Crystals that contain manganese: mean nearest-neighbour distance, density of states near the Fermi level and net spin moment per atom

For 13 crystals that contain manganese, the mean nearest-neighbour distance, density of states near the Fermi level and net spin moment per atom were calculated with PBEsol using VASP, and the results are collected in the table below.

```
crystal,structure,mean nearest-neighbour distance (Å),DOS within 0.2 eV of the Fermi level (states/eV per atom),net moment per atom (μB)
MnZn3,P6_3/mmc,2.624,0.42,0.7
MnNi3Pt4,P4mm,2.572,1.45,0.7
MnAlIn,Fmmm,2.569,0.61,0.5
MnPdGe,P-62m,2.546,0.31,1.1
Mn3Zn,I4/mmm,2.539,0.92,0.5
Mn3Ge2Pb,P6/mmm,2.503,0.48,1.0
V2MnSi,Heusler,2.501,1.36,0.0
MnNi5PdPt,Pmmm,2.491,1.50,0.8
Mn3NCl3,Pm-3m,2.414,0.34,2.0
MnNiP,P-62m,2.233,0.61,0.7
Mn6AlSnC2,P4/mmm,2.056,0.75,0.7
Ca2MnZnO6,P4/mmm,1.993,0.80,0.2
Mn2Co2N,P4/mmm,1.991,1.31,1.2
```

Knowing the density of states near the Fermi level of a crystal in this table tells us little about its mean nearest-neighbour distance. At the top of the range for mean nearest-neighbour distance is MnZn3, with 2.624 Å. At the bottom is Mn2Co2N, with 1.991 Å.